### Maximum atomic spin moment and work function of films that contain manganese

Here you find 11 films that contain manganese with their maximum atomic spin moment and work function, all calculated with PBEsol using GPAW.

```
crystal         crystal structure                    film  max. spin moment of an atom (μB)  work function (eV)
NbMnAs2(11-20)              P-3m1                   3.4 Å                              3.25                4.99
MnFe2Ni3(110)                Pmmm                   8.1 Å                              3.42                4.96
MnFeNi2(110)                 Pmmm                   8.0 Å                              3.32                4.89
MnSiSb2(11-20)               P3m1                   6.0 Å                              3.68                4.79
MnRh(110)               CsCl type                   6.3 Å                              3.63                4.71
TiMnCo2(110)                    –  8 Å, Mn at the surface                              3.33                4.60
MnPdTe2(11-20)              P-3m1                   4.1 Å                              3.34                4.57
MnTeS(100)                 Pca2_1                   5.9 Å                              3.11                4.55
MnGe(001)                   P2_13                   9.4 Å                              2.82                4.42
Mn2As(100)                 P4/nmm                   8.9 Å                              2.94                4.11
MnTe(110)               rock salt                   5.9 Å                              3.95                4.09
```

Among these crystals, knowing the work function tells me little about the maximum atomic spin moment. Compare Mn2As(100) and MnTe(110): almost equal in work function, at 4.11 eV and 4.09 eV, yet far apart in maximum atomic spin moment, at 2.94 μB and 3.95 μB. The 3 crystals that contain tellurium have a mean work function of 4.40 eV. For the others the mean is 4.68 eV.